**Volume per atom and density calculated for crystals that contain titanium**

The following table contains calculated values of volume per atom and density for 11 crystals that contain titanium. The calculations were carried out in UPET with PET-OMAD-S. The column of mean atomic mass was not produced by the calculations. It is simply worked out from the formula.

```
crystal       structure  volume per atom (Å³)  mean atomic mass (u)  density (g/cm³)
Zr2TiOs3          P-3m1                16.254                 133.5           13.639
TiPd2PtSi3Ge         Pm                15.131                  76.6            8.405
Ti2Al2RhRu3      P4/mmm                13.711                  69.5            8.414
ZrTi2             P-6m2                18.281                  62.3            5.661
Ba2TiTaO6         Fm-3m                13.098                  59.9            7.600
HfTi2C2N          P-3m1                10.469                  52.0            8.255
TiTaSiC3           C222                12.415                  48.8            6.530
HfTiO4           P4/nbm                10.242                  48.4            7.846
ZrTiSn2O6        P4/mmm                12.998                  47.3            6.036
TiO2           fluorite                 9.086                  26.6            4.865
TiSi2O6            C2/c                11.717                  22.2            3.150
```

- For ZrTi2, the volume per atom is largest in the table, at 18.281 Å³. For TiO2, it is smallest, at 9.086 Å³.
- A larger volume per atom mostly goes with a higher mean atomic mass in this table, but not in every case.
- The trend does not hold everywhere. Compared with HfTi2C2N, ZrTiSn2O6 has a larger volume per atom (12.998 Å³ against 10.469 Å³), but its mean atomic mass is lower (47.3 u against 52.0 u).
- If only the 3 crystals that contain zirconium are considered, a mean volume per atom of 15.844 Å³ is obtained, compared with 11.984 Å³ for the remaining crystals.